## Crystals of space group P-3m1 that contain oxygen: volume per atom, density, elastic constant C11 and elastic constant C44

This section looks at 12 crystals of space group P-3m1 that contain oxygen. For each of them, the volume per atom, density, elastic constant C11 and elastic constant C44 were calculated with SevenNet-l3i5, using SevenNet 0.13.0.

```
crystal     volume per atom (Å³)  density (g/cm³)  C11 (GPa)  C44 (GPa)
CsAg3O2                     26.2             5.17      32.20       2.01
BaSr2O3                     19.0             5.24     136.82      47.89
CdCu2SnO4                   15.2             5.77     120.56       9.95
Ag8O3F                      15.0             8.57     132.49      32.28
Ba3ZrSn2O9                  14.9             6.58     262.20      90.70
Ba3HfSn2O9                  14.7             7.31     268.88      93.31
ZnCu2PbO4                   14.7             6.54      72.81       9.18
BaSr2Hf3O9                  14.4             7.62     284.48     107.66
LaLuAl2O6                   12.5             6.16     202.24     115.39
ScGaCu2O4                   12.2             5.21     191.42      24.86
LuScAl2O6                   11.0             5.58     284.37     132.79
Mn2CoO3                     10.9             5.50     208.61      53.95
```

Looking at the elastic constant C44, the two ends of the range are LuScAl2O6 with 132.79 GPa and CsAg3O2 with 2.01 GPa. When the crystals are compared, those with a higher elastic constant C44 usually also show a higher elastic constant C11, though there may be exceptions. LaLuAl2O6 and Ba3ZrSn2O9 go against this tendency. LaLuAl2O6 has the higher elastic constant C44 of the two (115.39 GPa against 90.70 GPa), but its elastic constant C11 (202.24 GPa) is lower than that of Ba3ZrSn2O9 (262.20 GPa).